**How crystals that contain ruthenium compare in formation energy and net spin moment per atom outside the frozen 4f shells**

Calculations with PBE+U in VASP supply the formation energy and net spin moment per atom outside the frozen 4f shells of 7 crystals that contain ruthenium, which the following table sets side by side. Unlike the other columns, the mean atomic mass needs no calculation beyond the formula itself.

| crystal | formation energy (eV/atom) | mean atomic mass (u) | net moment per atom, without frozen 4f (μB) |
|---|---|---|---|
| Dy2NiRuO6 (P2_1/c) | -2.689 | 58.08 | 0.00 |
| Sm2NiRuO6 (P2_1/c) | -2.639 | 55.65 | 0.00 |
| Nd2NiRuO6 (P2_1/c) | -2.611 | 54.42 | 0.00 |
| EuEr2Ga3Ru2 (Cmcm) | -0.486 | 112.22 | 0.91 |
| SmEu2Ru2Ge2 (Pbcm) | -0.417 | 114.53 | 2.00 |
| PrGd2Ru (Pnma) | -0.195 | 139.12 | 3.72 |
| Nd4GdRu8Pb15 (Pm) | -0.009 | 166.10 | 0.25 |

Where the mean atomic mass is higher, the formation energy tends to be higher too. Compare Dy2NiRuO6 with Nd2NiRuO6. The mean atomic mass is higher for Dy2NiRuO6, 58.08 u against 54.42 u, and still the formation energy of Dy2NiRuO6 is lower: -2.689 eV/atom against -2.611 eV/atom. Nd4GdRu8Pb15 has the highest formation energy in the table, -0.009 eV/atom, while Dy2NiRuO6 has the lowest, -2.689 eV/atom.